For 9 elemental crystals, we calculated the density and Debye temperature with vdW-DF-C09 in SIESTA, and the results are gathered in the table below.

| crystal | structure | density (g/cm³) | elastic Debye temperature (K) |
|---|---|---|---|
| Si | Cmcm | 2.11 | 537 |
| Si | Ia-3 | 2.51 | 605 |
| Si | R-3 | 2.55 | 621 |
| Fe | bcc | 8.48 | 499 |
| Co | fcc | 9.37 | 537 |
| Mo | bcc | 10.30 | 476 |
| Pd | fcc | 12.17 | 288 |
| Rh | fcc | 12.56 | 509 |
| Ir | fcc | 22.50 | 434 |

There is a general tendency for the density to be lower in crystals whose Debye temperature is higher. Not every pair follows this. Although Si (R-3) has a higher Debye temperature than Si (Cmcm) (621 K against 537 K), its density is higher (2.55 g/cm³ against 2.11 g/cm³).

If we separate out the 3 crystals that contain silicon, their density averages 2.39 g/cm³. For the rest, the average is 12.56 g/cm³. The highest density in the table belongs to Ir (22.50 g/cm³). The lowest density belongs to Si (Cmcm) (2.11 g/cm³).